**The density, birefringence and refractive index of crystals that contain silver**

This table holds calculated values, not measured ones: the density, birefringence and refractive index of 10 crystals that contain silver, obtained with r2SCAN+D3(BJ) in the unnamed plane-wave code.

| crystal | density (g/cm³) | birefringence, extraordinary less ordinary index | long-wavelength refractive index |
|---|---|---|---|
| Ag4BrCl3 (P-43m) | 4.7 | 0.0000 | 1.9 |
| Ag4Br3Cl (P-43m) | 5.1 | 0.0000 | 2.0 |
| TaAgO3 (cubic perovskite) | 9.1 | 0.0000 | 2.4 |
| AgCl (zinc blende) | 4.5 | 0.0000 | 1.9 |
| Ca2AlAgS4 (I-42m) | 2.8 | -0.0744 | 2.1 |
| AlAgO2 (P3m1) | 6.6 | 0.1150 | 2.2 |
| AlAgS2 (P3m1) | 4.6 | 0.1951 | 2.6 |
| AgBr (zinc blende) | 5.2 | 0.0000 | 2.0 |
| Zn2AlAgS4 (I-42m) | 4.1 | -0.0321 | 2.3 |
| Mg2AlAgS4 (I-42m) | 3.0 | -0.0590 | 2.1 |

The density ranges from 2.8 g/cm³ for Ca2AlAgS4 to 9.1 g/cm³ for TaAgO3. As a tendency, the density and the birefringence rise together in this table. Compare TaAgO3 with AlAgS2. Although TaAgO3 has the higher density, 9.1 g/cm³ against 4.6 g/cm³, its birefringence of 0.0000 is lower than that of AlAgS2, 0.1951. Keep in mind that some of these crystals exist only on paper, and that these calculations do not show whether all of them can be made.